Computed elastic constant C33, electronic permittivity and Debye temperature of crystals that contain bismuth

The following elastic constant C33, electronic permittivity and Debye temperature of 10 crystals that contain bismuth were calculated with VASP at the PBE level.

| crystal | structure | C33 (GPa) | electronic relative permittivity | elastic Debye temperature (K) |
|---|---|---|---|---|
| TaSn2BiO6 | R-3 | 86.02 | 7.650 | 285.49 |
| KBiS2 | R-3m | 60.62 | 7.496 | 241.66 |
| SnPbBi2O6 | R-3 | 100.21 | 5.811 | 253.27 |
| LaGa2BiO6 | R3 | 184.91 | 5.645 | 409.96 |
| Li2NbBiO6 | R3 | 93.57 | 5.551 | 274.17 |
| KBiO2 | R-3m | 103.87 | 5.350 | 303.17 |
| La2AlBiO6 | R-3 | 188.88 | 5.309 | 341.37 |
| Al3BiO6 | R3 | 292.52 | 4.749 | 570.76 |
| RbLi6BiO6 | R-3m | 171.40 | 3.906 | 476.65 |
| NaLi6BiO6 | R-3m | 164.76 | 3.872 | 386.04 |

The electronic permittivity tends to run against the Debye temperature: a higher Debye temperature usually comes with a lower electronic permittivity. Compare TaSn2BiO6 with SnPbBi2O6: the Debye temperature is 285.49 K against 253.27 K, while the electronic permittivity is 7.650 against 5.811, so the electronic permittivity of TaSn2BiO6 is higher despite its higher Debye temperature. The same deviation occurs for LaGa2BiO6 and KBiO2. With a Debye temperature of 409.96 K against 303.17 K, LaGa2BiO6 has the higher Debye temperature, while its electronic permittivity (5.645) is higher than that of KBiO2 (5.350).